# Calculated minimum direct gap and effective electron mass for crystals that contain silicon

Table lists 7 crystals that contain silicon with minimum direct gap and effective electron mass, calculated with PBEsol in GPAW with local orbitals. Mean atomic mass: taken from the formula, not computed.

| crystal | structure | mean atomic mass (u) | minimum direct gap (eV) | electron mass (mₑ) |
|---|---|---|---|---|
| ZnSiSbP | I2_12_12_1 | 62 | 0.4 | 0.14 |
| Si3SnO8 | C2/m | 28 | 3.1 | 0.35 |
| TiSiC2 | P-4m2 | 25 | 0.4 | 0.51 |
| SnSiO4 | C222_1 | 35 | 3.0 | 0.57 |
| TiSiO4 | Cmmm | 23 | 0.9 | 0.79 |
| SnSiO4 | P2_1 | 35 | 3.3 | 0.95 |
| Si3SnO8 | P3 | 28 | 3.5 | 1.09 |

Crystals with a larger minimum direct gap mostly have a larger effective electron mass as well. Counterexample: minimum direct gap of Si3SnO8 (C2/m) is larger than that of TiSiO4 (3.1 eV, 0.9 eV), yet the effective electron mass of Si3SnO8 (C2/m) is smaller (0.35 mₑ, 0.79 mₑ). The largest effective electron mass belongs to Si3SnO8 (P3) (1.09 mₑ) and the smallest to ZnSiSbP (0.14 mₑ).